**A table of electron affinity, ionisation energy and minimum direct gap for films that contain silicon**

Calculations with PBE in GPAW 26.7.0 provide the electron affinity, ionisation energy and minimum direct gap of the 8 films that contain silicon gathered in the table below. The crystal structures used here had been relaxed beforehand with r2SCAN.

\begin{tabular}{lrrrrr}
\hline
crystal & crystal structure & film & electron affinity (eV) & ionisation energy (eV) & minimum direct gap (eV) \\
\hline
K2SiF6(110) & Fm-3m & 8.6 Å & 1.5 & 8.23 & 6.8 \\
HfSiC2(11-20) & R3m & 9.8 Å & 2.9 & 3.72 & 0.9 \\
SiGe3(11-20) & R3m & 7.9 Å, H-capped & 3.1 & 4.37 & 1.3 \\
Si3Sn(110) & C2/m & 7.7 Å, H-capped & 3.1 & 4.89 & 2.4 \\
SiGe(11-20) & P-6m2 & 7.8 Å, H-capped & 3.3 & 4.75 & 2.1 \\
Si3Ge(11-20) & R3m & 7.8 Å, H-capped & 3.5 & 4.65 & 1.2 \\
CdSiBi2(110) & I-42d & 11.5 Å & 3.9 & 4.13 & 0.4 \\
SnSiO4(010) & Cmmm & 9.7 Å & 5.4 & 6.79 & 1.4 \\
\hline
\end{tabular}

A tendency can be seen between the two properties, in that a higher ionisation energy usually comes with a larger minimum direct gap. A departure from this tendency is seen for Si3Ge(11-20) and SiGe3(11-20). Of the two, Si3Ge(11-20) has the higher ionisation energy, 4.65 eV compared with 4.37 eV, whereas its minimum direct gap, 1.2 eV, is smaller than the 1.3 eV of SiGe3(11-20). The minimum direct gaps range from 0.4 eV for CdSiBi2(110) up to 6.8 eV for K2SiF6(110).